**Crystals of space group Imm2 that contain sulfur: volume per atom and lattice parameter c**

Let's look at 12 crystals of space group Imm2 that contain sulfur. We use SevenNet 0.13.0 with SevenNet-0+D3(BJ) to calculate their volume per atom and lattice parameter c, and the table sums them up.

| crystal | volume per atom (Å³) | c (Å) |
|---|---|---|
| Ti2SO | 12.2 | 5.28 |
| Be2HgSeS2 | 17.9 | 5.33 |
| Zn5SeS4 | 20.1 | 5.44 |
| W3MoS8 | 17.3 | 5.47 |
| WMo3Se2S6 | 17.9 | 5.52 |
| Mo2TeS3 | 19.5 | 5.57 |
| Zn2HgSeS2 | 22.5 | 5.68 |
| ZnCd2S3 | 23.2 | 5.74 |
| Mg2HgSeS2 | 24.6 | 5.83 |
| Cd5SeS4 | 25.9 | 5.93 |
| Hg5SeS4 | 26.7 | 5.99 |
| Cd2HgSeS2 | 26.6 | 6.00 |

The table shows a clear tendency. Crystals whose lattice parameter c is larger mostly have a volume per atom that is larger too. One exception shows up with WMo3Se2S6 and Zn5SeS4: WMo3Se2S6 has the larger lattice parameter c (5.52 Å against 5.44 Å), and still its volume per atom is smaller, 17.9 Å³ against 20.1 Å³. If we split the table, the 3 crystals that contain cadmium average 5.89 Å in lattice parameter c, while the rest average 5.57 Å. The lattice parameter c runs from 5.28 Å for Ti2SO up to 6.00 Å for Cd2HgSeS2.